Crystals that contain tin: band gaps

Below are band gaps of 14 crystals that contain tin. The values come from PBE calculations run in SIESTA. All structures were relaxed with PBEsol before these calculations. The mass column is derived from the formula alone.

```
crystal,band gap (eV),mean atomic mass (u)
Sr2TiSnO6 (P4/mmm),2.9,44
HfSnO4 (P-4m2),1.9,60
SiGe2SnO8 (Pm),1.5,35
Ti3SnPb2O9 (P4/mmm),1.3,55
Mg2SiSnAs4 (I-4),1.1,62
GeSnO4 (Pmn2_1),0.8,43
Si10Ge5Sn (P1),0.5,48
Cd2SiSnO6 (Fm-3m),0.2,47
ZrSnS4 (Cmmm),0.0,56
CrSnBi2O6 (R3),0.0,68
Ni2AuSn (Cmcm),0.0,108
ZrSnSe2S2 (Cmmm),0.0,72
AlGe2Sn (Pmm2),0.0,73
Ni2Cu3AgSn2 (Pm),0.0,82
```

The table shows band gap falling as mean atomic mass rises. Crystals with a higher mean atomic mass mostly have a smaller band gap. HfSnO4 and GeSnO4 break the pattern. Mean atomic mass: 60 u for HfSnO4, 43 u for GeSnO4. Band gap: 1.9 eV for HfSnO4, 0.8 eV for GeSnO4, so the band gap of HfSnO4 is larger. For the 7 crystals that contain oxygen, the mean band gap comes to 1.2 eV. The other crystals give 0.2 eV.

Band gaps from PBE are usually smaller than measured ones.